**Computed maximum shift of a host atom, outward shift of the neighbours and density of states near the Fermi level for point defects in crystals that contain gold**

Below are maximum shift of a host atom, outward shift of the neighbours and density of states near the Fermi level for 10 point defects in crystals that contain gold. All numbers come from our own PBEsol calculations in VASP.

```
crystal     crystal structure                                                      defect  max. shift of a host atom (Å)  mean outward shift of neighbours (Å)  DOS within 0.4 eV of the Fermi level (states/eV per atom)
Au2S3I                   R-3m                                 I vacancy, cell of 23 atoms                          0.037                                 -0.01                                                      0.520
Au                        fcc                                Au vacancy, cell of 26 atoms                          0.050                                 -0.05                                                      0.245
Ag3Au5                 I4/mmm        Au vacancy (next to 6 Ag and 6 Au), cell of 31 atoms                          0.054                                 -0.04                                                      0.268
Ag2AuPd                  Pmm2  Ag vacancy (next to 6 Ag, 2 Au and 4 Pd), cell of 31 atoms                          0.072                                 -0.03                                                      0.344
Cu2AuSn3             P6_3/mmc                         Au-on-Cu antisite, cell of 36 atoms                          0.097                                  0.09                                                      0.318
In2Ag9Au               P4/mmm                  Ag vacancy (site 1 of 4), cell of 23 atoms                          0.103                                 -0.03                                                      0.295
InAuSe2                   R3m                         Au-on-In antisite, cell of 28 atoms                          0.152                                 -0.05                                                      0.193
Y2CuAuSb4               P-4m2                          Y-on-Cu antisite, cell of 32 atoms                          0.165                                  0.09                                                      0.270
In2Au2BiSb              P-4m2                  In vacancy (site 2 of 2), cell of 23 atoms                          0.211                                  0.05                                                      0.428
TlAuP2                    R3m                          P-on-Tl antisite, cell of 28 atoms                          0.449                                 -0.35                                                      0.500
```

The maximum shift of a host atom does not follow the density of states near the Fermi level in any clear way here. Among these crystals, the P-on-Tl antisite in TlAuP2 shows the largest maximum shift of a host atom (0.449 Å), while the I vacancy in Au2S3I shows the smallest (0.037 Å).